## Computed minimum direct gap, surface energy, mean nearest-neighbour distance and electron affinity for films that contain nitrogen

This memo reports the minimum direct gap, surface energy, mean nearest-neighbour distance and electron affinity of 8 films that contain nitrogen. All values were calculated with PBEsol using Quantum ESPRESSO 7.5.

\begin{tabular}{lrrrrrr}
\hline
crystal & crystal structure & film & minimum direct gap (eV) & surface energy (J/m²) & mean nearest-neighbour distance (Å) & electron affinity (eV) \\
\hline
In2AsN(11-20) & P3m1 & 3.9 Å & 1.4 & 0.309 & 2.18 & 3.769 \\
LaTaN2O(110) & Fmmm & 8.4 Å & 1.1 & 1.342 & 2.06 & 3.611 \\
MgGeN2(010) & Pna2\_1 & 9.9 Å & 2.2 & 1.798 & 1.88 & 3.364 \\
ZnGeN2(010) & P2\_1/c & 9.6 Å & 1.5 & 1.412 & 1.86 & 4.341 \\
TaNO(100) & C2/m & 12.4 Å & 2.4 & 1.048 & 1.93 & 4.704 \\
Al2PN(11-20) & P3m1 & 5.2 Å & 1.6 & 0.805 & 1.97 & 4.004 \\
BN(110) & zinc blende & 14.0 Å & 2.9 & 3.199 & 1.53 & 4.309 \\
AlN(110) & zinc blende & 7.7 Å & 2.6 & 2.437 & 1.84 & 3.203 \\
\hline
\end{tabular}

In general, crystals with a larger mean nearest-neighbour distance have a lower surface energy, although the relation is not strict. This does not hold for LaTaN2O(110) and TaNO(100). The mean nearest-neighbour distance is 2.06 Å for LaTaN2O(110) and 1.93 Å for TaNO(100), whereas the surface energy is 1.342 J/m² for LaTaN2O(110) and 1.048 J/m² for TaNO(100), so that the surface energy of LaTaN2O(110) is higher. The mean nearest-neighbour distance ranges from 1.53 Å for BN(110) to 2.18 Å for In2AsN(11-20).